# Computed net spin moment per atom and degree of spin polarisation near the Fermi level for crystals of three elements

For 14 crystals of three elements, we calculated the net spin moment per atom and degree of spin polarisation near the Fermi level with PBEsol in VASP, and the results are collected in the table below.

| crystal | net moment per atom (μB) | degree of spin polarisation (%) |
|---|---|---|
| ZnCuO2 (I4_1/amd) | 0.137 | 14 |
| CrRu3Si4 (R3) | 0.176 | 14 |
| Al3FePt4 (P3m1) | 0.311 | 17 |
| ScTiO3 (R3c) | 0.177 | 19 |
| V2In3As3 (R32) | 0.535 | 25 |
| Ta2CoMo (Heusler) | 0.232 | 37 |
| InNi2Au2 (P3m1) | 0.144 | 47 |
| SrMnPt (Imma) | 1.236 | 47 |
| CoCuPt2 (R3m) | 0.551 | 50 |
| DyCo2Si2 (I4/mmm) | 0.983 | 58 |
| VSeO (Pmn2_1) | 0.401 | 65 |
| VNiAs (half-Heusler) | 0.626 | 71 |
| InFeO3 (P6_3/mmc) | 0.548 | 79 |
| NdGaO3 (cubic perovskite) | 0.600 | 100 |

With few exceptions, the net spin moment per atom is larger where the degree of spin polarisation near the Fermi level is higher. Exceptions do occur. InFeO3 has a higher degree of spin polarisation near the Fermi level than SrMnPt (79 % against 47 %), yet its net spin moment per atom is smaller (0.548 μB against 1.236 μB).